Volume per atom and density for a set of crystals of space group Pnma

We calculated the volume per atom and density of 13 crystals of space group Pnma with SevenNet-0. The calculations used SevenNet 0.13.0. The table gives the results. The column for mean atomic mass is derived from the formula rather than calculated.

| crystal | volume per atom (Å³) | mean atomic mass (u) | density (g/cm³) |
|---|---|---|---|
| MnB | 8.3 | 33 | 6.550 |
| BeAl2O4 | 8.4 | 18 | 3.600 |
| CrHO2 | 8.6 | 21 | 4.110 |
| Mg2SiO4 | 10.7 | 20 | 3.115 |
| LiZnF3 | 10.8 | 26 | 3.981 |
| LiMnPO4 | 11.2 | 22 | 3.325 |
| LaBO3 | 12.7 | 40 | 5.187 |
| Pt3B | 13.7 | 149 | 18.028 |
| RhSi | 14.0 | 65 | 7.771 |
| TiIrSi | 14.7 | 89 | 10.107 |
| Pt2Si | 15.2 | 139 | 15.268 |
| PdGe | 16.6 | 90 | 8.933 |
| NaAgS | 23.8 | 54 | 3.796 |

Crystals with a higher density tend to have a higher mean atomic mass. MnB and NaAgS go against this trend. The density of MnB is higher (6.550 g/cm³ against 3.796 g/cm³). Yet its mean atomic mass is lower: 33 u against 54 u. Although the atoms of NaAgS are heavier on average, NaAgS has the lower density. Its atoms occupy more space, 23.8 Å³ against 8.3 Å³ for MnB. This fully explains the difference. The density ranges from 3.115 g/cm³ for Mg2SiO4 to 18.028 g/cm³ for Pt3B.